**Results on minimum optical phonon frequency, density and maximum zone-centre phonon frequency without LO shift for crystals that contain cadmium**

The table below lists the minimum optical phonon frequency, density and maximum zone-centre phonon frequency without LO shift of 10 crystals that contain cadmium, as calculated with PBEsol in VASP. It should be stated that the mean atomic mass follows from the formula alone and is not a calculated quantity.

```
crystal            mean atomic mass (u)  min. optical phonon at Γ (cm⁻¹)  density (g/cm³)  max. phonon at Γ, no LO shift (cm⁻¹)
CrCdO4 (I4_1/amd)                 38.07                               29            4.885                                   927
Zn2CdO3 (Imm2)                    48.53                               76            6.131                                   531
GaInCdO4 (R3m)                    51.56                               65            6.692                                   602
CdGeN2 (R3m)                      53.26                               84            6.550                                   812
CdSnO3 (R32)                      55.82                               80            7.150                                   612
CaCdGeP2 (P6_3mc)                 57.41                               32            4.196                                   305
Cs2CdSe2O6 (R-3m)                 57.47                               63            5.176                                   779
BaCdCl2F2 (R-3m)                  59.77                             -141            4.143                                   323
Mg2ZnCdSe4 (P4mm)                 67.79                              -62            5.507                                   245
NaCdSb (Pnma)                     85.72                               34            5.403                                   154
```

Of the crystals in the table, CdGeN2 has the highest minimum optical phonon frequency, at 84 cm⁻¹, and BaCdCl2F2 the lowest, at -141 cm⁻¹. Where the minimum optical phonon frequency is higher, the density is usually higher too.

CaCdGeP2 and Mg2ZnCdSe4 form an exception: the higher minimum optical phonon frequency belongs to CaCdGeP2 (32 cm⁻¹, compared with -62 cm⁻¹), whereas its density (4.196 g/cm³) is lower than that of Mg2ZnCdSe4 (5.507 g/cm³). Averaged over the 5 crystals that contain oxygen, the minimum optical phonon frequency is 63 cm⁻¹. For the remaining crystals the mean is -11 cm⁻¹. In the phonon table, negative frequencies denote imaginary modes, which indicate that the structure is not stable in this form.